# Calculated outward shift of the neighbours, maximum shift of a host atom and density of states near the Fermi level for point defects in crystals that contain selenium

We calculated the outward shift of the neighbours, maximum shift of a host atom and density of states near the Fermi level of 6 point defects in crystals that contain selenium with GFN1-xTB, using tblite, and collected the results in the table below.

```
crystal     crystal structure                                                                         defect  mean outward shift of neighbours (Å)  max. shift of a host atom (Å)  DOS within 0.4 eV of the Fermi level (states/eV per atom)
NbW3SeS7                   Pm                                      S vacancy (site 1 of 7), cell of 23 atoms                                  −0.2                           0.30                                                       0.22
NbMo3Se3S5               P3m1                               Se-on-S antisite (site 3 of 5), cell of 36 atoms                                   0.0                           0.05                                                       0.32
PtSe2               CdI2 type  Se-on-Pt antisite, −1.5% biaxial strain in the (0001) plane, cell of 27 atoms                                   0.0                           0.07                                                       0.46
TaMo3Se8                    –                              Se vacancy (site 2 of 4), sheet, cell of 35 atoms                                  −0.2                           0.36                                                       0.51
TiWMo2Se8               P-6m2                                                   Mo vacancy, cell of 35 atoms                                   0.0                           0.12                                                       0.56
TiMoSe2S2               P-6m2                                             Se-on-S antisite, cell of 24 atoms                                   0.1                           0.06                                                       0.67
```

Of the crystals listed, the Se vacancy in TaMo3Se8 had the largest maximum shift of a host atom (0.36 Å) and the Se-on-S antisite in NbMo3Se3S5 the smallest (0.05 Å). The data showed a general tendency for the outward shift of the neighbours to be smaller where the maximum shift of a host atom was larger. The comparison of the Se-on-S antisite in TiMoSe2S2 with the Se-on-S antisite in NbMo3Se3S5 ran counter to this: a maximum shift of a host atom of 0.06 Å against 0.05 Å came with an outward shift of the neighbours of 0.1 Å against 0.0 Å, so the outward shift of the neighbours of the Se-on-S antisite in TiMoSe2S2 was larger.